Calculated values of density, volume per atom, formation energy and bulk modulus are given below for 7 crystals of space group Cm that contain phosphorus. All were obtained with PET-MAD-S 1.6 in UPET.

| crystal | density (g/cm³) | volume per atom (Å³) | formation energy (eV/atom) | bulk modulus (GPa) |
|---|---|---|---|---|
| K4AgAuP2 | 3.901 | 27.8 | -0.54 | 25 |
| Al3Ga3AsP5 | 3.462 | 20.8 | -0.61 | 77 |
| Al2GaIn2P5 | 3.770 | 22.4 | -0.54 | 73 |
| TaNb3As4P4 | 7.117 | 17.2 | -0.66 | 124 |
| In4B2As3P3 | 5.177 | 21.3 | -0.13 | 77 |
| AlGa4P4N | 4.061 | 18.1 | -0.52 | 91 |
| GaBP2 | 3.825 | 15.5 | -0.36 | 115 |

The bulk modulus is highest for TaNb3As4P4, with 124 GPa, and lowest for K4AgAuP2, with 25 GPa. Crystals with a higher bulk modulus tend to have a smaller volume per atom, though not without exceptions. The tendency does not hold for TaNb3As4P4 compared with GaBP2. With bulk modulus values of 124 GPa and 115 GPa, their volumes per atom are 17.2 Å³ and 15.5 Å³, so the volume per atom of TaNb3As4P4 is larger.